Substitution energy and density of states near the Fermi level in point defects in crystals that contain tin from calculations

This table lists the substitution energy and density of states near the Fermi level of 8 point defects in crystals that contain tin. The values were calculated with PBE in the unnamed plane-wave code.

```
crystal     crystal structure                             defect  substitution energy (eV)  DOS within 0.4 eV of the Fermi level (states/eV per atom)
Ge7Sn                    Amm2         Al-doped, cell of 32 atoms                    -0.038                                                        0.1
AlAg6Sn                  Pmm2         Cd-doped, cell of 32 atoms                     0.092                                                        0.3
MgTiSnTe4                   –  Al-doped, sheet, cell of 28 atoms                     0.160                                                        0.5
NaLiSn4As4               P2/m         In-doped, cell of 30 atoms                     0.211                                                        0.3
LaNi2SiSn                I4mm         Ga-doped, cell of 25 atoms                     0.380                                                        0.7
Si2GeSn                   R3m         Mg-doped, cell of 28 atoms                     0.441                                                        0.2
Ge3Sn                     R3m         In-doped, cell of 28 atoms                     0.718                                                        0.2
TaSn2Se3S3                  –  As-doped, sheet, cell of 27 atoms                     1.545                                                        0.2
```

In this table, the density of states near the Fermi level and the substitution energy are not clearly related. Among these crystals, the density of states near the Fermi level is highest for Ga-doped LaNi2SiSn, with 0.7 states/eV per atom. It is lowest for Al-doped Ge7Sn, with 0.1 states/eV per atom. I split the table into two groups. The 3 crystals that contain germanium have a mean density of states near the Fermi level of 0.2 states/eV per atom. For the rest, the mean is 0.4 states/eV per atom. Every defect in this list is neutral. Atoms are exchanged with the pure elements to form it, and the energies are given on that basis.